### Summary of lattice parameter c and maximum zone-centre phonon frequency without LO shift in crystals of space group P4/m that contain oxygen

This table covers 8 crystals of space group P4/m that contain oxygen. Their lattice parameter c and maximum zone-centre phonon frequency without LO shift were calculated in SevenNet at the SevenNet-l3i5 level.

```
crystal    c (Å)  max. phonon at Γ, no LO shift (cm⁻¹)
Sr2HfSnO6  4.176                                   745
Li2NbBiO6  4.079                                   731
Na2TaNbO6  4.002                                   850
Li2NbSbO6  3.964                                   812
Li2TaNbO6  3.958                                   859
Li2TaSbO6  3.948                                   831
Li2NbVO6   3.889                                   824
Li2TaPO6   3.844                                   919
```

Crystals with a larger lattice parameter c tend to have a lower maximum zone-centre phonon frequency without LO shift. Compare Na2TaNbO6 and Li2NbVO6: Na2TaNbO6 has the larger lattice parameter c, 4.002 Å against 3.889 Å, yet its maximum zone-centre phonon frequency without LO shift of 850 cm⁻¹ is higher than the 824 cm⁻¹ found for Li2NbVO6.

In this set, the maximum zone-centre phonon frequency without LO shift is highest for Li2TaPO6 (919 cm⁻¹) and lowest for Li2NbBiO6 (731 cm⁻¹). For the 4 crystals that contain tantalum, the mean maximum zone-centre phonon frequency without LO shift is 865 cm⁻¹, compared with 778 cm⁻¹ for all other entries.